### Band gaps of crystals of space group Amm2 that contain oxygen from calculation

The table below collects the calculated band gaps of 8 crystals of space group Amm2 that contain oxygen, obtained with LDA in GPAW. Structural relaxation preceded these calculations and was done with PBE. As for the mean atomic mass, it follows from the formula and involves no calculation.

```json
[
  {"crystal": "CdHgIr2O6", "mean atomic mass (u)": 79, "band gap (eV)": 0.00},
  {"crystal": "Zr2TiPb3O9", "mean atomic mass (u)": 66, "band gap (eV)": 2.60},
  {"crystal": "HfGeO3", "mean atomic mass (u)": 60, "band gap (eV)": 2.45},
  {"crystal": "ZrHf2SnO8", "mean atomic mass (u)": 58, "band gap (eV)": 2.83},
  {"crystal": "ZrHf2GeO8", "mean atomic mass (u)": 54, "band gap (eV)": 2.36},
  {"crystal": "ZrHf2SiO8", "mean atomic mass (u)": 50, "band gap (eV)": 3.50},
  {"crystal": "Zr3HfO8", "mean atomic mass (u)": 48, "band gap (eV)": 4.02},
  {"crystal": "ZnBe3O4", "mean atomic mass (u)": 20, "band gap (eV)": 3.46}
]
```

Where the mean atomic mass is higher, the band gap is usually smaller. Against this tendency, Zr2TiPb3O9 has a higher mean atomic mass than ZrHf2GeO8 (66 u against 54 u) but a larger band gap (2.60 eV against 2.36 eV). The 5 crystals that contain zirconium have a mean band gap of 3.06 eV, the others one of 1.97 eV. With LDA, calculated band gaps usually fall below the measured values.